**Volume per atom, density of states near the Fermi level and formation energy across crystals that contain tin**

The table below lists 7 crystals that contain tin with their volume per atom, density of states near the Fermi level and formation energy, all calculated with PBE in the unnamed code.

```
crystal                volume per atom (Å³)  DOS within 0.2 eV of the Fermi level (states/eV per atom)  formation energy (eV/atom)
YPt2SnP (P4/nmm)                       19.9                                                        0.4                      −0.839
LaNi2SiSn (I4mm)                       18.7                                                        0.8                      −0.632
MgAuSn (half-Heusler)                  23.0                                                        0.3                      −0.449
Na6ZnSn2 (C2/m)                        28.8                                                        0.1                      −0.169
AgPtSnSb (Pmn2_1)                      21.7                                                        0.5                      −0.156
ZnPtSn8 (C222)                         25.6                                                        0.5                      −0.096
GeSn (Imm2)                            30.1                                                        0.1                       0.062
```

Crystals with a higher density of states near the Fermi level mostly have a smaller volume per atom, although this is a tendency rather than a strict rule. Not every pair follows this. Although ZnPtSn8 has a higher density of states near the Fermi level than YPt2SnP (0.5 states/eV per atom against 0.4 states/eV per atom), its volume per atom is larger (25.6 Å³ against 19.9 Å³).